The table lists net spin moment per atom and band gap for 6 crystals of space group R-3m, calculated with r2SCAN in the unnamed plane-wave code.

```
crystal   net moment per atom (μB)  band gap (eV)
GdSiO                         0.00           0.73
NdSiO                         0.00           0.00
AmRbO2F2                      0.67           0.32
CoAg                          0.94           0.00
KDyTe2                        1.23           0.00
KGdTe2                        1.75           1.40
```

Here the net spin moment per atom says little about the band gap. Mean net spin moment per atom: 0.22 μB for the 3 crystals that contain oxygen, 1.31 μB for the rest.